Crystals of space group Pm-3m: calculated mean nearest-neighbour distance, shear modulus and longitudinal speed of sound

The following table reports calculated values of the mean nearest-neighbour distance, shear modulus and longitudinal speed of sound for 14 crystals of space group Pm-3m, obtained at the PBE level in CP2K.

```
crystal	mean nearest-neighbour distance (Å)	shear modulus (GPa)	longitudinal speed of sound (km/s)
Na3AuO	2.5015	20.3	3.50
Na4Br3Cl	2.9814	12.4	3.59
Li3AuO	2.1473	32.9	3.92
Na4BrCl3	2.9109	13.9	4.17
Ca3GeAs	2.9931	19.1	4.66
Ca3GeP	2.9383	21.4	5.21
Sc3TlN	2.4223	78.6	5.65
Sc3PbC	2.4731	77.0	5.69
Ca3GeN	2.6292	35.3	5.76
Hf4C3N	2.3053	199.0	6.29
TiGa3N4	2.1573	104.4	7.27
Sc3AlC	2.4404	83.9	8.23
YB6	1.8277	77.9	8.62
Ti4C3N	2.1564	194.4	10.20
```

- The data suggest that the longitudinal speed of sound is generally higher in crystals whose shear modulus is higher.
- A counterexample is provided by Hf4C3N, whose shear modulus is higher than that of YB6 (199.0 GPa against 77.9 GPa) while its longitudinal speed of sound is lower (6.29 km/s against 8.62 km/s).
- A further exception is found in Na3AuO and Na4BrCl3: Na3AuO has the higher shear modulus (20.3 GPa against 13.9 GPa), yet its longitudinal speed of sound of 3.50 km/s is lower than the 4.17 km/s of Na4BrCl3.
- In the sequence Ca3GeN 5.76 km/s, Ca3GeP 5.21 km/s, Ca3GeAs 4.66 km/s, which differs only in one element taken from successive rows of a group, the longitudinal speed of sound decreases monotonically.
- Those 3 crystals in the table that contain sodium show a mean longitudinal speed of sound of 3.75 km/s, the rest one of 6.50 km/s.
- With almost matching shear moduli of 77.0 GPa and 77.9 GPa, Sc3PbC and YB6 nonetheless differ distinctly in longitudinal speed of sound (5.69 km/s versus 8.62 km/s).